Densities of states near the Fermi level of crystals that contain oxygen

The densities of states near the Fermi level given here for 11 crystals that contain oxygen were obtained by calculation, using r2SCAN as implemented in VASP. The calculations use structures that had first been relaxed with PBEsol. The column with the mean atomic mass is derived from the formula of each crystal rather than calculated.

```
crystal,structure,mean atomic mass (u),DOS within 0.2 eV of the Fermi level (states/eV per atom)
MnBO3,R-3c,23,0.224
ScAlGa2O6,P4/mmm,31,0.534
GaCoO3,cubic perovskite,35,0.627
NaZr2GaO6,P4/mmm,37,0.438
ZrNbO4,P-4m2,41,0.642
WSiO4,I-4m2,46,0.463
Cd2Co3O5,I-4m2,48,0.230
HfNbSn2O6,Fm-3m,60,0.440
BaRu2PbO6,I-42m,64,0.261
TaSO,Pmn2_1,76,0.477
InAuSeO,P4mm,102,0.319
```

Comparing the density of states near the Fermi level with the mean atomic mass across the table, no clear pattern appears.